**A survey of films that contain platinum by calculated density of states near the Fermi level and surface energy**

For 6 films that contain platinum, the density of states near the Fermi level and surface energy listed here were calculated with PBEsol, using Quantum ESPRESSO.

| crystal | crystal structure | film | DOS within 0.2 eV of the Fermi level (states/eV per atom) | surface energy (J/m²) |
|---|---|---|---|---|
| FePt(110) | P4/mmm | 9.5 Å | 0.874 | 2.563 |
| Co2CuPt(110) | Pmmm | 6.3 Å | 1.145 | 2.016 |
| ZnPt3(111) | Cu3Au type | 11.2 Å | 0.879 | 1.713 |
| SrPtSi(001) | P2_13 | 6.5 Å | 0.447 | 1.260 |
| AlPt(110) | CsCl type | 17.3 Å | 0.363 | 1.185 |
| CdPtPb(110) | half-Heusler | 11.5 Å | 0.509 | 0.840 |

Between AlPt(110) and Co2CuPt(110) lies the full spread in density of states near the Fermi level, from 0.363 states/eV per atom to 1.145 states/eV per atom. Where the density of states near the Fermi level is higher, the surface energy is usually higher too. For Co2CuPt(110), the density of states near the Fermi level of 1.145 states/eV per atom exceeds the 0.874 states/eV per atom of FePt(110), yet its surface energy is lower, 2.016 J/m² against 2.563 J/m², contrary to the trend.